Calculated with PBE in SIESTA 5.4.2, the transverse speed of sound, shear modulus and lattice parameter a of 17 crystals with the cubic perovskite structure are collected in the table below.

| crystal | transverse speed of sound (km/s) | shear modulus (GPa) | a (Å) |
|---|---|---|---|
| YAlO3 | 5.21 | 143.0 | 3.7235 |
| KNiF3 | 3.11 | 37.1 | 4.0631 |
| SrZrO3 | 4.17 | 89.9 | 4.1751 |
| KNbO3 | 4.95 | 111.7 | 4.0324 |
| SrFeO3 | 4.09 | 93.1 | 3.8534 |
| SnPbO3 | 3.07 | 81.7 | 4.1562 |
| BaTaO3 | 3.27 | 92.8 | 4.1226 |
| CsMnF3 | 2.48 | 30.5 | 4.3453 |
| BaTiO3 | 4.32 | 110.6 | 4.0293 |
| CaTiO3 | 5.26 | 106.5 | 3.8888 |
| RuPbO3 | 2.62 | 63.5 | 3.9975 |
| AlInO3 | 3.83 | 89.2 | 3.7273 |
| KZnF3 | 3.29 | 42.0 | 4.1320 |
| KTaO3 | 4.26 | 124.1 | 4.0211 |
| BaSnO3 | 3.69 | 92.0 | 4.2141 |
| BaRuO3 | 3.49 | 87.0 | 4.0528 |
| KMnF3 | 3.13 | 32.7 | 4.2182 |

Where the shear modulus is higher, the transverse speed of sound is usually higher too. The tendency does not hold for BaTaO3 and AlInO3. Of the two, BaTaO3 has the higher shear modulus (92.8 GPa against 89.2 GPa), while its transverse speed of sound is lower: 3.27 km/s against 3.83 km/s.

On average, the shear modulus is 35.6 GPa for the 4 crystals that contain fluorine and 98.9 GPa for the rest. The highest shear modulus in the table belongs to YAlO3 (143.0 GPa), the lowest to CsMnF3 (30.5 GPa).